# Comparing crystals of space group I4_1/amd that contain carbon by formation energy, lattice parameter a and density

Each of the 8 crystals of space group I4_1/amd that contain carbon in this table comes with its formation energy, lattice parameter a and density, as calculated with r2SCAN in the unnamed code.

```json
[
  {"crystal": "TiTaC2", "formation energy (eV/atom)": -0.967, "a (Å)": 4.3959, "density (g/cm³)": 9.86},
  {"crystal": "TiNbC2", "formation energy (eV/atom)": -0.910, "a (Å)": 4.4063, "density (g/cm³)": 6.39},
  {"crystal": "HfTiC2", "formation energy (eV/atom)": -1.035, "a (Å)": 4.5045, "density (g/cm³)": 9.14},
  {"crystal": "ZrTiC2", "formation energy (eV/atom)": -0.968, "a (Å)": 4.5470, "density (g/cm³)": 5.80},
  {"crystal": "HfNbC2", "formation energy (eV/atom)": -0.932, "a (Å)": 4.5513, "density (g/cm³)": 10.38},
  {"crystal": "ZrTaC2", "formation energy (eV/atom)": -0.925, "a (Å)": 4.5719, "density (g/cm³)": 10.27},
  {"crystal": "Sc2C", "formation energy (eV/atom)": -0.596, "a (Å)": 4.6406, "density (g/cm³)": 3.24},
  {"crystal": "ZrHfC2", "formation energy (eV/atom)": -1.100, "a (Å)": 4.6761, "density (g/cm³)": 9.54}
]
```

In this table, lattice parameter a and formation energy show no clear connection. Averaged over the 4 crystals that contain titanium, the lattice parameter a is 4.4634 Å. Averaged over all the others, it is 4.6100 Å.